We calculated the density of states near the Fermi level, work function and net spin moment per atom of 6 films that contain manganese with PBEsol in SIESTA. The table gives the values. Before these calculations, the structures were relaxed with LDA.

```
crystal       crystal structure                    film  DOS within 0.2 eV of the Fermi level (states/eV per atom)  work function (eV)  net moment per atom (μB)
MnS(110)              rock salt                   5.1 Å                                                      0.801                 4.0                      1.68
TaMnGe4(100)               C2/m                   4.1 Å                                                      0.799                 4.5                      0.46
MnBi(11-20)           NiAs type                   4.1 Å                                                      0.619                 4.1                      1.53
MnRhP4(110)                P2/m                   9.7 Å                                                      0.478                 5.0                      0.09
Mn2SeO3(100)                  –  9 Å, Se at the surface                                                      0.399                 5.3                      1.00
Mn2SO3(100)                   –   9 Å, S at the surface                                                      0.283                 5.8                      1.00
```

The work function ranged from 4.0 eV for MnS(110) to 5.8 eV for Mn2SO3(100), so these two crystals had the smallest and the largest work function in the set. Across the table, the density of states near the Fermi level was generally lower for crystals whose work function was larger. TaMnGe4(100) did not follow this tendency. Its work function was larger than that of MnBi(11-20) (4.5 eV against 4.1 eV), yet its density of states near the Fermi level was higher, at 0.799 states/eV per atom against 0.619 states/eV per atom.